### Table of maximum gap near the Fermi level and defect formation energy for point defects in crystals that contain antimony

Listed are 10 point defects in crystals that contain antimony with their maximum gap near the Fermi level and defect formation energy, each calculated with PBE in VASP 6.6.1.

| crystal | crystal structure | defect | max. gap near the Fermi level (eV) | defect formation energy (eV) |
|---|---|---|---|---|
| Al6Sb2AsP3 | C2 | As-on-Sb antisite, cell of 36 atoms | 0.92 | -0.9 |
| Al3SbAs2 | P3m1 | Al-on-As antisite (site 4 of 4), cell of 36 atoms | 0.28 | 3.2 |
| Bi2Sb2Te5Se | Cm | Sb vacancy (site 2 of 2), cell of 29 atoms | 0.43 | 1.7 |
| B2SbP | P3m1 | P-on-Sb antisite, cell of 36 atoms | 0.50 | -1.9 |
| InBi2SbTe3Se3 | – | Sb-on-Bi antisite (next to 4 Se and 2 Te), sheet, cell of 20 atoms | 0.66 | 0.3 |
| ScAlSb2 | R3m | Al-on-Sb antisite (next to 3 Al and 1 Sc), cell of 28 atoms | 0.43 | 2.4 |
| ZnSb2O4 | P4_2/mbc | Li interstitial, cell of 29 atoms | 2.01 | 0.1 |
| Sb4Te3S3 | – | Sb-on-S antisite (6-fold site), sheet, cell of 20 atoms | 0.32 | 1.3 |
| BiSb3Te3Se3 | P1 | Te vacancy (next to 1 Bi and 2 Sb), cell of 29 atoms | 0.21 | 1.2 |
| InNi2SbO6 | R3 | Sb-on-Ni antisite (site 2 of 2), cell of 40 atoms | 0.58 | 1.1 |

Of the crystals listed, the Li interstitial in ZnSb2O4 has the largest maximum gap near the Fermi level, at 2.01 eV, and the Te vacancy in BiSb3Te3Se3 the smallest maximum gap near the Fermi level, at 0.21 eV. Where the defect formation energy is higher, the maximum gap near the Fermi level is mostly smaller. A counterexample is the Al-on-Sb antisite in ScAlSb2, whose defect formation energy of 2.4 eV is higher than the 1.2 eV of the Te vacancy in BiSb3Te3Se3, while its maximum gap near the Fermi level, 0.43 eV, is larger than the 0.21 eV found for the Te vacancy in BiSb3Te3Se3. The Sb-on-Bi antisite in InBi2SbTe3Se3 likewise departs from the trend. With a higher defect formation energy than the P-on-Sb antisite in B2SbP (0.3 eV against -1.9 eV), it has a maximum gap near the Fermi level that is larger, 0.66 eV against 0.50 eV. Energies are for neutral defects whose atoms are exchanged with the pure elements.